This entry collects elastic constant C11 and band gap for 11 crystals of space group P3m1. None of the values is measured: I calculated all of them in CP2K 2026.2 with PBE+D4.

| crystal | C11 (GPa) | band gap (eV) |
|---|---|---|
| AlBBiAs | 147.3 | 0.3 |
| Zn3HgSe2S2 | 94.1 | 0.7 |
| In4TeSe2S | 61.6 | 0.2 |
| Al2GaAs3 | 135.7 | 1.1 |
| AlIn2Sb2P | 88.5 | 0.0 |
| Al2SbAs | 109.9 | 0.3 |
| InBPN | 244.9 | 0.0 |
| GaInN2 | 240.2 | 0.3 |
| In3SbP2 | 90.9 | 0.0 |
| Al2InAs3 | 118.7 | 0.8 |
| Al4TeSe2S | 93.4 | 0.6 |

The elastic constant C11 ranges from 61.6 GPa for In4TeSe2S to 244.9 GPa for InBPN. Sorting the crystals by band gap brings no clear order into their elastic constant C11.